## Net spin moment per atom outside the frozen 4f shells, formation energy and volume per atom of crystals that contain indium from calculation

Using VASP 6.6.1, we computed the net spin moment per atom outside the frozen 4f shells, formation energy and volume per atom of 7 crystals that contain indium at the PBE level. The results are listed in the table.

| crystal | structure | net moment per atom, without frozen 4f (μB) | formation energy (eV/atom) | volume per atom (Å³) |
|---|---|---|---|---|
| Dy7V4InGe12 | P4/m | 0.00 | −0.51 | 20.5 |
| Tm2In3Ni6 | R-3c | 0.00 | −0.23 | 16.5 |
| TmCr5In | P6_3/mmc | 0.13 | 0.25 | 15.6 |
| Tm2Mn12InSn11 | P-6m2 | 1.02 | −0.10 | 17.7 |
| TbIn4Fe6Si2 | P6/mmm | 0.00 | −0.20 | 15.6 |
| ErMnIn3 | P4/mmm | 0.22 | −0.16 | 22.5 |
| Nd5In4Co2 | Pbam | 0.00 | −0.38 | 25.5 |

The highest formation energy in the table belongs to TmCr5In (0.25 eV/atom) and the lowest formation energy to Dy7V4InGe12 (−0.51 eV/atom). For the majority of entries, a crystal whose formation energy is higher than that of another also has a larger net spin moment per atom outside the frozen 4f shells. Comparing TmCr5In and Tm2Mn12InSn11 shows a deviation from this behaviour, since TmCr5In combines a higher formation energy (0.25 eV/atom against −0.10 eV/atom) with a net spin moment per atom outside the frozen 4f shells that is smaller (0.13 μB against 1.02 μB). The mean formation energy is −0.03 eV/atom among the 3 crystals that contain thulium and −0.31 eV/atom among the remaining ones.